# Calculated band gap, volume per atom and minimum optical phonon frequency for crystals that contain scandium

The table below lists the band gap, volume per atom and minimum optical phonon frequency of 9 crystals that contain scandium, which I calculated with optB88-vdW in SIESTA 5.4.2.

```
crystal                band gap (eV)  volume per atom (Å³)  min. optical phonon at Γ (cm⁻¹)
Sc4GeTe7 (P-3m1)                0.58                  29.9                             25.7
ScInN2 (P4/mmm)                 0.26                  12.4                            143.1
ScInN2 (R-3m)                   1.84                  12.4                            130.9
ScRhS (half-Heusler)            0.00                  17.6                            183.3
ScSbTeSe2 (R3m)                 0.65                  27.6                             51.0
YScAlN3 (P3m1)                  0.42                  11.6                            142.5
YSc2InN4 (I4/mmm)               0.69                  12.9                             94.2
ScRhSe (half-Heusler)           0.00                  19.2                            158.5
ScBiTeSe2 (R3m)                 0.91                  28.5                             44.5
```

Mean band gap: 0.93 eV for the 3 crystals that contain indium, 0.43 eV for the others. Sorting by minimum optical phonon frequency roughly reverses the order by band gap, since higher minimum optical phonon frequencies tend to come with smaller band gaps. ScInN2 (R-3m) and Sc4GeTe7 go against this. ScInN2 (R-3m) has the higher minimum optical phonon frequency of the two, 130.9 cm⁻¹ compared with 25.7 cm⁻¹, but its band gap, 1.84 eV, is larger than the 0.58 eV of Sc4GeTe7. These calculations do not tell me whether all of these crystals can be made. Some of them exist only on paper.